# Calculated minimum direct gaps of crystals of three elements

Calculations with optB88-vdW in VASP 6.6.1 gave the minimum direct gaps of 17 crystals of three elements, which are listed here. Prior to these calculations, the structures were relaxed with PBEsol. The mean atomic mass is derived from the formula of each crystal and is not a calculated quantity.

```json
[
  {"crystal": "AlBN2 (Cm)", "minimum direct gap (eV)": 3.6, "mean atomic mass (u)": 16.5},
  {"crystal": "Cd2SeS (P3m1)", "minimum direct gap (eV)": 0.5, "mean atomic mass (u)": 84.0},
  {"crystal": "LaSb5O12 (R-3m)", "minimum direct gap (eV)": 3.3, "mean atomic mass (u)": 52.2},
  {"crystal": "Pb2SeS (P4/mmm)", "minimum direct gap (eV)": 0.2, "mean atomic mass (u)": 131.4},
  {"crystal": "Mg5Zn3Se8 (R3m)", "minimum direct gap (eV)": 0.5, "mean atomic mass (u)": 59.3},
  {"crystal": "LaScO3 (Pnma)", "minimum direct gap (eV)": 4.0, "mean atomic mass (u)": 46.4},
  {"crystal": "YSb5O12 (R-3m)", "minimum direct gap (eV)": 3.4, "mean atomic mass (u)": 49.4},
  {"crystal": "Al3GaS6 (R-3)", "minimum direct gap (eV)": 1.4, "mean atomic mass (u)": 34.3},
  {"crystal": "Sc3InN4 (R-3m)", "minimum direct gap (eV)": 1.7, "mean atomic mass (u)": 38.2},
  {"crystal": "Zr3Si3N8 (P-6)", "minimum direct gap (eV)": 2.2, "mean atomic mass (u)": 33.6},
  {"crystal": "InAlN2 (R-3m)", "minimum direct gap (eV)": 2.3, "mean atomic mass (u)": 42.5},
  {"crystal": "HfTiO4 (C2/m)", "minimum direct gap (eV)": 3.4, "mean atomic mass (u)": 48.4},
  {"crystal": "HfTiO4 (P2_1/c)", "minimum direct gap (eV)": 2.2, "mean atomic mass (u)": 48.4},
  {"crystal": "ScSb5O12 (R-3m)", "minimum direct gap (eV)": 3.1, "mean atomic mass (u)": 47.0},
  {"crystal": "CdTiO3 (R-3c)", "minimum direct gap (eV)": 2.1, "mean atomic mass (u)": 41.7},
  {"crystal": "Si14GeC (P-42m)", "minimum direct gap (eV)": 0.4, "mean atomic mass (u)": 29.9},
  {"crystal": "HfTiO4 (I-4m2)", "minimum direct gap (eV)": 2.5, "mean atomic mass (u)": 48.4}
]
```

At 4.0 eV, the minimum direct gap of LaScO3 is the largest in the set. That of Pb2SeS, 0.2 eV, is the smallest. Within this set, the minimum direct gap does not follow the mean atomic mass in any clear way.

Down one group of the periodic table, the series ScSb5O12 3.1 eV, YSb5O12 3.4 eV, LaSb5O12 3.3 eV shows no consistent direction in the minimum direct gap. Averaged over the 3 crystals that contain selenium, the minimum direct gap is 0.4 eV, against 2.5 eV for the rest.